Calculated values of net spin moment per atom and density of states near the Fermi level follow for 12 crystals of three elements. Method: PBEsol. Program: GPAW. Mean atomic mass comes from the chemical formula, not from the calculations.

| crystal | mean atomic mass (u) | net moment per atom (μB) | DOS within 0.2 eV of the Fermi level (states/eV per atom) |
|---|---|---|---|
| In2Co3Ni (Amm2) | 77.5 | 0.662 | 1.3 |
| CrFeBi2 (P-3m1) | 131.5 | 1.144 | 1.3 |
| NiAgIr2 (P3m1) | 137.8 | 0.197 | 1.2 |
| CoCuRu2 (Pmm2) | 81.2 | 0.411 | 1.2 |
| LaIn2Fe (Cmmm) | 106.1 | 0.515 | 1.1 |
| FeCo2Pd (I4/mmm) | 70.0 | 1.602 | 1.0 |
| Fe2TeO (R-3m) | 63.8 | 1.534 | 0.8 |
| CsMn2P2 (I4/mmm) | 60.9 | 0.701 | 0.7 |
| CdCuO2 (P3m1) | 52.0 | 0.153 | 0.6 |
| TaVO4 (Cmmm) | 49.3 | 0.325 | 0.6 |
| LuVO3 (Imma) | 54.8 | 0.400 | 0.5 |
| AlCoCu2 (P4mm) | 53.3 | 0.057 | 0.5 |

The trend is positive. Crystals whose density of states near the Fermi level is higher usually show a higher mean atomic mass. In2Co3Ni and NiAgIr2 do not fit. With 1.3 states/eV per atom against 1.2 states/eV per atom, In2Co3Ni has the higher density of states near the Fermi level. Its mean atomic mass, 77.5 u, is nonetheless lower than that of NiAgIr2, 137.8 u. For crystals that contain oxygen (4 of them), the average density of states near the Fermi level is 0.6 states/eV per atom. For the others it is 1.0 states/eV per atom.